This table holds calculated change in volume per atom, distance to the site's neighbours and gap between filled and empty levels for 7 point defects in crystals that contain yttrium. The method was HSE06, run in the unnamed plane-wave code.

| crystal | crystal structure | defect | change in volume (%) | mean distance to neighbours (Å) | gap between filled and empty levels (eV) |
|---|---|---|---|---|---|
| Y2C3N6 | C2/m | 8.33% As | 25.325 | 1.80 | 3.0 |
| YAlO3 | Pnma | 4.17% P | 4.470 | 2.22 | 1.9 |
| Y2O3 | Ia-3 | Si-doped, cell of 40 atoms | 2.323 | 2.51 | 2.3 |
| Y2CN2O2 | P6_3/mmc | Si-doped, cell of 42 atoms | 1.806 | 1.57 | 3.3 |
| Y2Si2O7 | P2_1/m | Fe-doped, cell of 44 atoms | 0.524 | 1.76 | 2.6 |
| BaYCuS3 | Cmcm | Zn-doped, cell of 36 atoms | 0.506 | 2.34 | 0.0 |
| BaYAgTe3 | Cmcm | As-doped, cell of 36 atoms | -0.839 | 2.78 | 0.0 |

4 crystals in the table contain oxygen. Their mean gap between filled and empty levels is 2.5 eV. The rest average 1.0 eV. Crystals with a larger gap between filled and empty levels tend to have a smaller distance to the site's neighbours. The rule is not strict. Y2C3N6 with 8.33% As is an exception. Its gap between filled and empty levels is larger than that of Fe-doped Y2Si2O7 (3.0 eV against 2.6 eV). Yet its distance to the site's neighbours is larger: 1.80 Å against 1.76 Å.